**Poisson's ratio and volume per atom of crystals of space group Pmmm**

This memo covers 6 crystals of space group Pmmm. For each one the table gives the Poisson's ratio and volume per atom, calculated with PBE in GPAW.

| crystal | Poisson's ratio | volume per atom (Å³) |
|---|---|---|
| CsSnI2Cl | 0.33 | 43.91 |
| CsCdIF2 | 0.34 | 27.74 |
| ZrTaGe2 | 0.30 | 18.09 |
| ZrTaSi2 | 0.30 | 16.94 |
| Ti2AlGa | 0.25 | 16.01 |
| ZrAlB4 | 0.24 | 9.43 |

- CsCdIF2 has the highest Poisson's ratio in the table, at 0.34, and ZrAlB4 the lowest Poisson's ratio, at 0.24.
- The data show a positive link between Poisson's ratio and volume per atom, although some crystals may not follow it.
- An example against the trend: CsCdIF2 has a higher Poisson's ratio than CsSnI2Cl, 0.34 compared with 0.33, and still a smaller volume per atom, 27.74 Å³ compared with 43.91 Å³.